**Density of states near the Fermi level, distance to the site's neighbours and substitution energy across a set of indium-doped crystals**

Here are 9 indium-doped crystals with their density of states near the Fermi level, distance to the site's neighbours and substitution energy. Every value comes from an r2SCAN calculation in the unnamed code.

```
crystal     crystal structure                      defect  DOS within 0.4 eV of the Fermi level (states/eV per atom)  mean distance to neighbours (Å)  substitution energy (eV)
ZrHfTi2Si4                P-1  In-doped, cell of 32 atoms                                                       0.36                            2.774                     1.836
ZnGaAu                  P-62m  In-doped, cell of 27 atoms                                                       0.30                            2.801                     1.366
Ti2Ga                P6_3/mmc  In-doped, cell of 36 atoms                                                       0.98                            2.876                     0.998
AlRu                CsCl type  In-doped, cell of 32 atoms                                                       0.62                            2.753                     0.947
NiPdSi2                Pmn2_1  In-doped, cell of 32 atoms                                                       0.27                            2.662                     0.527
Y3SnC                   Pm-3m  In-doped, cell of 40 atoms                                                       0.40                            3.453                     0.277
Ir5Sn7                   I4mm  In-doped, cell of 36 atoms                                                       0.37                            2.782                     0.225
ScAl                CsCl type  In-doped, cell of 32 atoms                                                       0.47                            2.968                     0.112
NaAg2                  P6/mmm  In-doped, cell of 27 atoms                                                       0.26                            3.058                    -0.360
```

In-doped Ti2Ga has the highest density of states near the Fermi level in the table, 0.98 states/eV per atom, while In-doped NaAg2 has the lowest, 0.26 states/eV per atom. In this table, density of states near the Fermi level and substitution energy show no clear relation.

Each defect is neutral, and the energies count atoms as exchanged with the pure elements.